# Density and mean nearest-neighbour distance for a set of crystals that contain ruthenium

For 10 crystals that contain ruthenium, density and mean nearest-neighbour distance were computed at the AM05 level using SIESTA 5.4.2 and are summarized in the table.

```
crystal       structure  density (g/cm³)  mean nearest-neighbour distance (Å)
TiRuSb     half-Heusler              7.9                                 2.65
RuB2               Pmmn              7.7                                 1.94
PtRu          CsCl type             17.0                                 2.66
Ta3Ru2W          P4/mmm             16.2                                 2.72
ZrRu2          P6_3/mmc             10.1                                 2.68
Al2RuBiO6            R3              7.3                                 1.95
RhRu5             P-3m1             12.6                                 2.62
NbAlRu2         Heusler              9.3                                 2.65
NiRu               P2/m             11.1                                 2.51
FeRuBi2O6          C2/m              9.2                                 2.03
```

The mean nearest-neighbour distance ranges from 1.94 Å for RuB2 to 2.72 Å for Ta3Ru2W. The data show a general trend of density rising with mean nearest-neighbour distance. For TiRuSb and NiRu the trend does not hold: TiRuSb has the larger mean nearest-neighbour distance (2.65 Å, 2.51 Å for NiRu), and its density of 7.9 g/cm³ is lower than the 11.1 g/cm³ of NiRu.